For 8 crystals of space group Pm-3m, the densities were calculated at the revPBE level using VASP. The results are collected in the following table. The mean atomic mass follows from the formula alone and is not computed.

| crystal | density (g/cm³) | mean atomic mass (u) |
|---|---|---|
| K | 0.76 | 39.1 |
| Al | 2.19 | 27.0 |
| Ca3AsP | 2.41 | 45.2 |
| Se | 5.64 | 79.0 |
| Zn | 5.75 | 65.4 |
| Te | 6.34 | 127.6 |
| Ni | 7.56 | 58.7 |
| Pb | 9.74 | 207.2 |

Crystals with a higher mean atomic mass tend to have a higher density as well. The trend does not hold for every pair. Se has the higher mean atomic mass (79.0 u against 58.7 u), yet its density is lower than that of Ni (5.64 g/cm³ against 7.56 g/cm³). Se is less dense than Ni even though its atoms are heavier. The reason is the volume per atom, 23.25 Å³ for Se and 12.89 Å³ for Ni. Since density is mass over volume per atom, the larger volume decides the comparison. The highest density in the table belongs to Pb, with 9.74 g/cm³. The lowest belongs to K, with 0.76 g/cm³.